The table below lists the surface energy, minimum direct gap, mean nearest-neighbour distance and electron affinity of 13 films with (100) faces, calculated with PBE in CP2K.

```json
[
  {"crystal": "GeSnO4(100)", "crystal structure": "Cmmm", "film": "9.7 Å", "surface energy (J/m²)": 1.030, "minimum direct gap (eV)": 0.3, "mean nearest-neighbour distance (Å)": 1.939, "electron affinity (eV)": 7.48},
  {"crystal": "HfSnO4(100)", "crystal structure": "Cmmm", "film": "10.1 Å", "surface energy (J/m²)": 1.015, "minimum direct gap (eV)": 0.9, "mean nearest-neighbour distance (Å)": 2.036, "electron affinity (eV)": 6.41},
  {"crystal": "Cd2HgTe2Se(100)", "crystal structure": "I-4m2", "film": "9.2 Å", "surface energy (J/m²)": 0.176, "minimum direct gap (eV)": 0.9, "mean nearest-neighbour distance (Å)": 2.745, "electron affinity (eV)": 4.31},
  {"crystal": "SnO2(100)", "crystal structure": "rutile", "film": "7.2 Å", "surface energy (J/m²)": 1.091, "minimum direct gap (eV)": 1.3, "mean nearest-neighbour distance (Å)": 2.066, "electron affinity (eV)": 6.88},
  {"crystal": "NbNO(100)", "crystal structure": "I4_1md", "film": "7.8 Å", "surface energy (J/m²)": 0.674, "minimum direct gap (eV)": 1.5, "mean nearest-neighbour distance (Å)": 1.924, "electron affinity (eV)": 5.01},
  {"crystal": "TaSi2BiO8(100)", "crystal structure": "I-4m2", "film": "3.4 Å", "surface energy (J/m²)": 0.662, "minimum direct gap (eV)": 1.9, "mean nearest-neighbour distance (Å)": 1.721, "electron affinity (eV)": 4.87},
  {"crystal": "TiO2(100)", "crystal structure": "Pbcn", "film": "9.0 Å", "surface energy (J/m²)": 1.131, "minimum direct gap (eV)": 2.3, "mean nearest-neighbour distance (Å)": 1.842, "electron affinity (eV)": 5.41},
  {"crystal": "GeO2(100)", "crystal structure": "rutile", "film": "4.4 Å", "surface energy (J/m²)": 0.750, "minimum direct gap (eV)": 2.4, "mean nearest-neighbour distance (Å)": 1.842, "electron affinity (eV)": 6.18},
  {"crystal": "ZrSiO4(100)", "crystal structure": "I-4m2", "film": "9.3 Å", "surface energy (J/m²)": 0.741, "minimum direct gap (eV)": 3.0, "mean nearest-neighbour distance (Å)": 1.827, "electron affinity (eV)": 2.83},
  {"crystal": "ScGaO3(100)", "crystal structure": "C2/m", "film": "12.7 Å", "surface energy (J/m²)": 0.529, "minimum direct gap (eV)": 3.4, "mean nearest-neighbour distance (Å)": 1.910, "electron affinity (eV)": 3.21},
  {"crystal": "CaTa2O6(100)", "crystal structure": "P4_2/mnm", "film": "4.9 Å", "surface energy (J/m²)": 0.719, "minimum direct gap (eV)": 3.6, "mean nearest-neighbour distance (Å)": 1.907, "electron affinity (eV)": 4.16},
  {"crystal": "HfO2(100)", "crystal structure": "P4_2/nmc", "film": "12.4 Å", "surface energy (J/m²)": 1.474, "minimum direct gap (eV)": 3.8, "mean nearest-neighbour distance (Å)": 2.040, "electron affinity (eV)": 1.85},
  {"crystal": "SrBrF(100)", "crystal structure": "P4/nmm", "film": "4.2 Å", "surface energy (J/m²)": 0.224, "minimum direct gap (eV)": 4.8, "mean nearest-neighbour distance (Å)": 2.676, "electron affinity (eV)": 2.51}
]
```

Crystals with a larger minimum direct gap mostly have a smaller electron affinity. This does not hold for GeO2(100) and Cd2HgTe2Se(100). Although GeO2(100) has a larger minimum direct gap, 2.4 eV against 0.9 eV, its electron affinity of 6.18 eV is larger than the 4.31 eV of Cd2HgTe2Se(100). The smallest minimum direct gap belongs to GeSnO4(100), at 0.3 eV. The largest belongs to SrBrF(100), at 4.8 eV.